# Calculated refractive index at 193 nm and refractive index at 589 nm of crystals that contain cadmium

Calculated values (r2SCAN (shifted to the HSE06 gap), VASP 6.6.1) of the refractive index at 193 nm and refractive index at 589 nm are tabulated for 12 crystals that contain cadmium. Values of mean atomic mass follow directly from the chemical formula.

| crystal | mean atomic mass (u) | refractive index at 193 nm | refractive index at 589 nm |
|---|---|---|---|
| Zn3Cd2TeS4 (R3m) | 67.7 | 2.6 | 2.6 |
| CdCu2SiSe4 (I-42m) | 72.9 | 2.3 | 3.0 |
| CdSiP2 (P-4m2) | 50.6 | 2.3 | 3.1 |
| ZnCdC2N4 (R-3m) | 32.2 | 2.2 | 2.1 |
| CdCu2GeSe4 (I-42m) | 78.5 | 2.1 | 3.5 |
| ZnCdC2N4 (P-3m1) | 32.2 | 2.1 | 2.1 |
| ZnGa2In2CdO8 (Pm) | 48.2 | 2.0 | 2.0 |
| CdCN2 (R-3m) | 38.1 | 2.0 | 2.0 |
| GaCd2AgO4 (I-4) | 58.3 | 1.9 | 2.1 |
| CdSnP2 (P-4m2) | 73.3 | 1.8 | 3.3 |
| CdSiAs2 (I-42d) | 72.6 | 1.7 | 3.9 |
| CdS (rock salt) | 72.2 | 1.6 | 2.9 |

Where the refractive index at 589 nm is higher, the mean atomic mass is mostly higher too. An exception is ZnCdC2N4 (R-3m): its refractive index at 589 nm is higher than that of ZnGa2In2CdO8 (2.1 against 2.0), yet its mean atomic mass is lower (32.2 u against 48.2 u). The 3 crystals that contain carbon have a mean refractive index at 589 nm of 2.1, the others one of 2.9.